Using SevenNet at the SevenNet-l3i5 level, we calculated the mean nearest-neighbour distance and density of 16 crystals of space group P2. The values are listed below.

| crystal | mean nearest-neighbour distance (Å) | density (g/cm³) |
|---|---|---|
| SiGePbO6 | 1.72 | 4.063 |
| HfSiGe2O8 | 1.84 | 6.826 |
| SiGe2SnO8 | 1.86 | 5.954 |
| Co2ReWO8 | 1.91 | 7.484 |
| Co2WMoO8 | 1.91 | 6.375 |
| HfTiVWO8 | 1.98 | 6.286 |
| LuScTa2O8 | 1.98 | 7.963 |
| LuYTa2O8 | 1.99 | 8.247 |
| LaLuTa2O8 | 2.00 | 8.373 |
| Hf3SnO8 | 2.05 | 8.705 |
| TiTaMoSi6 | 2.54 | 6.437 |
| HfNbVSi6 | 2.54 | 6.194 |
| Ti2TaSi4Ge2 | 2.56 | 6.572 |
| Cu5Au5Sn2 | 2.75 | 12.916 |
| BaCaAl7Ga | 2.80 | 3.215 |
| GeSn | 2.83 | 6.659 |

In this table there is no clear relation between the density and the mean nearest-neighbour distance. Although the density of Co2WMoO8 (6.375 g/cm³) is almost equal to that of TiTaMoSi6 (6.437 g/cm³), their mean nearest-neighbour distances differ clearly, at 1.91 Å and 2.54 Å.